This table contains the lattice parameter a and elastic constant C13 of 10 crystals with the wurtzite structure. All values were obtained from calculations with AM05 in SIESTA.

<table>
<tr><th>crystal</th><th>a (Å)</th><th>C13 (GPa)</th></tr>
<tr><td>AlN</td><td>3.12</td><td>104.7</td></tr>
<tr><td>GaN</td><td>3.19</td><td>88.2</td></tr>
<tr><td>InN</td><td>3.56</td><td>76.3</td></tr>
<tr><td>BSb</td><td>3.71</td><td>22.2</td></tr>
<tr><td>GaAs</td><td>4.02</td><td>27.2</td></tr>
<tr><td>CdS</td><td>4.16</td><td>40.6</td></tr>
<tr><td>InP</td><td>4.18</td><td>33.9</td></tr>
<tr><td>CdSe</td><td>4.35</td><td>34.8</td></tr>
<tr><td>AlSb</td><td>4.37</td><td>25.7</td></tr>
<tr><td>CdTe</td><td>4.63</td><td>23.9</td></tr>
</table>

A tendency can be observed for the elastic constant C13 to be lower in crystals whose lattice parameter a is larger, though not without exceptions. CdSe departs from this tendency: its lattice parameter a is larger than that of BSb (4.35 Å against 3.71 Å), yet its elastic constant C13 is higher (34.8 GPa against 22.2 GPa). Among these crystals, the elastic constant C13 is highest for AlN (104.7 GPa) and lowest for BSb (22.2 GPa). In the sequence CdS 40.6 GPa, CdSe 34.8 GPa, CdTe 23.9 GPa, where only one element changes down a group, each step brings a fall in the elastic constant C13.